# Volume per atom and longitudinal speed of sound for a set of crystals with the rock-salt structure

The table below lists the volume per atom and longitudinal speed of sound of 9 crystals with the rock-salt structure, all calculated with PET-OMAD-S in UPET.

```
crystal,volume per atom (Å³),longitudinal speed of sound (km/s)
ScN,11.14,9.6
TiAs,16.80,5.8
ZrS,17.22,5.8
SiGe,17.27,5.4
SnP,20.92,4.8
LuS,18.76,4.2
LaSe,27.27,4.1
HgTe,26.99,2.6
TlBr,35.23,2.1
```

In most cases, a crystal whose longitudinal speed of sound is higher has a smaller volume per atom. Compare SnP with LuS. Although SnP has the higher longitudinal speed of sound of the two (4.8 km/s and 4.2 km/s), its volume per atom of 20.92 Å³ is larger than the 18.76 Å³ of LuS. The volume per atom ranges from 11.14 Å³ for ScN up to 35.23 Å³ for TlBr.